Listed below are 12 films with (100) faces with their mean nearest-neighbour distance and surface energy, each worked out in VASP with PBE.

```
crystal         crystal structure    film  mean nearest-neighbour distance (Å)  surface energy (J/m²)
HfTiO4(100)                  P2_1   9.9 Å                                1.949                   1.22
NiGe(100)                    Pnma   8.1 Å                                2.381                   1.68
YSc4N5(100)                  C2/m  14.1 Å                                2.160                   2.80
Sn(100)                    I4/mmm  10.9 Å                                3.252                   0.36
Pd2TeSe3(100)                P2_1   6.1 Å                                2.433                   0.20
Hg5Te3Se2(100)               Imm2   6.9 Å                                2.725                   0.13
LiCu3(100)                 I4/mmm   7.3 Å                                2.500                   1.10
Al2GaAs2P(100)              I-4m2   8.0 Å                                2.411                   0.70
AlWBi(100)                   I4mm   5.3 Å                                2.652                   1.02
CoNi2Si6(100)              I4/mmm   5.7 Å                                2.320                   1.49
GaIn2Te3(100)                Immm   4.3 Å                                2.884                   0.22
BaNi2As2(100)              I4/mmm   4.2 Å                                2.466                   0.61
```

If you sort the crystals by mean nearest-neighbour distance, the surface energy generally falls as you go, if not at every single step. AlWBi(100) goes against this: its mean nearest-neighbour distance is larger than that of Pd2TeSe3(100) (2.652 Å against 2.433 Å), yet its surface energy is higher (1.02 J/m² against 0.20 J/m²).

No crystal here goes above the surface energy of YSc4N5(100), which is 2.80 J/m², or below that of Hg5Te3Se2(100), which is 0.13 J/m². The 3 crystals that contain tellurium have a mean surface energy of 0.18 J/m². The others average 1.22 J/m².